**Calculated density of states near the Fermi level, mean nearest-neighbour distance and density of crystals that contain tungsten**

The density of states near the Fermi level, mean nearest-neighbour distance and density of the 9 crystals that contain tungsten in the following table are calculated values, obtained with rSCAN as implemented in VASP. Unlike the other columns, the mean atomic mass is derived from the formula rather than calculated.

| crystal | structure | DOS within 0.2 eV of the Fermi level (states/eV per atom) | mean atomic mass (u) | mean nearest-neighbour distance (Å) | density (g/cm³) |
|---|---|---|---|---|---|
| WC | WC type | 0.1 | 97.93 | 2.2007 | 15.59 |
| Ta2WMo2 | Fmmm | 0.5 | 147.53 | 2.7238 | 14.84 |
| NiW | P4/mmm | 0.8 | 121.27 | 2.6395 | 15.37 |
| W2C | P-31m | 0.5 | 126.56 | 2.0967 | 16.96 |
| WMoC2 | P-3m1 | 0.3 | 75.95 | 2.2024 | 12.04 |
| Nb4WC2N3 | P-6m2 | 0.3 | 62.15 | 2.2257 | 9.37 |
| W4Mo3 | Fmm2 | 0.5 | 146.17 | 2.7373 | 15.32 |
| TaW2N3 | R32 | 0.4 | 98.44 | 2.1959 | 15.83 |
| IrWO5 | Amm2 | 0.2 | 65.15 | 1.8915 | 8.25 |

The density of states near the Fermi level and the mean atomic mass tend to rise together: where the density of states near the Fermi level is higher, the mean atomic mass is mostly higher too. Nb4WC2N3 and WC go against this: Nb4WC2N3 has the higher density of states near the Fermi level of the two (0.3 states/eV per atom against 0.1 states/eV per atom), yet its mean atomic mass is lower (62.15 u against 97.93 u). Averaged over the 4 entries that contain carbon, the density of states near the Fermi level is 0.3 states/eV per atom, compared with 0.5 states/eV per atom for the rest.